### Calculated values of density and volume per atom across crystals that contain antimony

For 7 crystals that contain antimony, we calculated the density and volume per atom with r2SCAN, using VASP 6.6.1, and the results are collected in the table below. The mean atomic mass is included for reference and is obtained from the formula alone, not from the calculations.

```
crystal   structure  density (g/cm³)  volume per atom (Å³)  mean atomic mass (u)
Sb2S3          Pnma              4.4                 25.79                    68
Co3SbS4       I-42m              5.1                 17.38                    53
Ga3Sb2P        Imm2              5.2                 25.67                    81
Rb2BiSb2       Immm              5.4                 38.38                   125
In3Sb2As       P3m1              5.6                 33.00                   110
InSb       P6_3/mmc              5.8                 34.04                   118
CuSn2Sb3      P-4m2              7.1                 26.05                   111
```

There is a broad tendency for the mean atomic mass to be higher in crystals whose density is higher. An exception is CuSn2Sb3: its density is higher than that of Rb2BiSb2 (7.1 g/cm³ against 5.4 g/cm³), yet its mean atomic mass is lower (111 u against 125 u). Although the atoms of Rb2BiSb2 are heavier, it is the less dense of the two, because they take up more room, with a volume per atom of 38.38 Å³ against 26.05 Å³ for CuSn2Sb3. Among these crystals, CuSn2Sb3 has the highest density at 7.1 g/cm³, while Sb2S3 has the lowest at 4.4 g/cm³.